# The maximum zone-centre phonon frequency without LO shift, band gap and minimum optical phonon frequency of some crystals that contain titanium

The table lists the maximum zone-centre phonon frequency without LO shift, band gap and minimum optical phonon frequency of 10 crystals that contain titanium. All values were calculated with PBEsol in the unnamed code.

| crystal | structure | max. phonon at Γ, no LO shift (cm⁻¹) | band gap (eV) | min. optical phonon at Γ (cm⁻¹) |
|---|---|---|---|---|
| TiSiO4 | F-43m | 1068.5 | 4.1 | 28.5 |
| Ti2AlAuO6 | P4/mmm | 893.0 | 0.0 | -354.9 |
| SrTiO3 | I4/mcm | 820.4 | 2.0 | -66.7 |
| BaCaTi2O6 | Pmm2 | 789.8 | 2.2 | -65.2 |
| Ba2ZrTiO6 | Fm-3m | 778.8 | 2.4 | 109.6 |
| Ba2HfTiO6 | P4/mmm | 708.5 | 1.9 | -266.8 |
| Ba2ZrTiS6 | Fm-3m | 451.1 | 0.0 | -85.8 |
| Ti3MoGe2 | P-3m1 | 306.2 | 0.0 | 110.8 |
| Ba2ZrTiSe6 | Fm-3m | 270.9 | 0.0 | -59.2 |
| Ti3Cu2Mo | P-3m1 | 250.2 | 0.0 | 90.8 |

The maximum zone-centre phonon frequency without LO shift and the band gap tend to rise together. A crystal with a higher maximum zone-centre phonon frequency without LO shift usually has a larger band gap too. An exception is Ti2AlAuO6. Its maximum zone-centre phonon frequency without LO shift is higher than that of Ba2ZrTiO6, at 893.0 cm⁻¹ against 778.8 cm⁻¹. Its band gap is smaller, though, at 0.0 eV against 2.4 eV. The mean band gap is 2.1 eV for the 6 crystals that contain oxygen. It is 0.0 eV for the other crystals. Measured band gaps are usually larger than those calculated with PBEsol. The table lists the phonon frequencies. Negative numbers here mean imaginary frequencies. So a negative entry tells us that the structure is not stable in this form.